# Results for crystals with the hcp structure: product of resistivity and mean free path, lattice parameter a and basal-plane Drude plasma energy

Calculations with AM05 in VASP were carried out for 10 crystals with the hcp structure. The table gives the resulting product of resistivity and mean free path, lattice parameter a and basal-plane Drude plasma energy.

```
crystal,resistivity × mean free path (×10⁻¹⁶ Ω m²),a (Å),basal-plane Drude plasma energy (eV)
Sr,29.5,4.2114,2.2
Zr,12.6,3.1838,3.9
Y,10.2,3.6082,3.4
Be,18.3,2.2629,6.2
Ti,11.4,2.9007,3.9
Hf,13.6,3.1578,4.2
Mg,9.4,3.1833,7.5
Tc,4.8,2.7165,7.8
Ru,4.6,2.6861,8.6
Os,5.5,2.7213,8.1
```

In general, the basal-plane Drude plasma energy is lower where the product of resistivity and mean free path is larger, with some exceptions. One departure from the trend concerns Be and Y. With a product of resistivity and mean free path of 18.3 ×10⁻¹⁶ Ω m², Be lies above Y at 10.2 ×10⁻¹⁶ Ω m², but its basal-plane Drude plasma energy, 6.2 eV, is higher than that of Y, 3.4 eV.